# Calculated volume per atom and elastic constant C12 of crystals of space group P-3m1

For 12 crystals of space group P-3m1, the volume per atom and elastic constant C12 were calculated with PET-OMat-S, using UPET 0.3.1. The results are collected in the following table. The mean atomic mass was not a result of the calculations. It followed directly from the formula.

```
crystal	volume per atom (Å³)	mean atomic mass (u)	C12 (GPa)
Hf2CrN3	10.62	75.17	149.2
Sm2TeS2	28.22	98.49	52.9
Co3Ni2Ir	11.75	81.07	157.4
SrTi2Si2	24.03	47.90	60.0
Hf2V	19.70	135.97	72.2
FeCo2Si6	12.93	38.02	95.3
Hf5TaSi2C4	14.32	98.13	105.6
Cr4W3MoN8	9.33	60.47	119.5
Fe3Co2Pt	12.48	80.08	129.7
Al6Cu2Ru	16.41	43.34	78.7
GaAuSe2	21.08	106.16	81.8
NbMnAs2	16.97	74.42	55.5
```

The values of the elastic constant C12 spanned the range between Sm2TeS2, with 52.9 GPa, and Co3Ni2Ir, with 157.4 GPa. Where the volume per atom was larger, the elastic constant C12 was mostly lower. An exception was found in Co3Ni2Ir and Cr4W3MoN8. Although the volume per atom was larger for Co3Ni2Ir (11.75 Å³) than for Cr4W3MoN8 (9.33 Å³), the elastic constant C12 of Co3Ni2Ir was higher: 157.4 GPa against 119.5 GPa.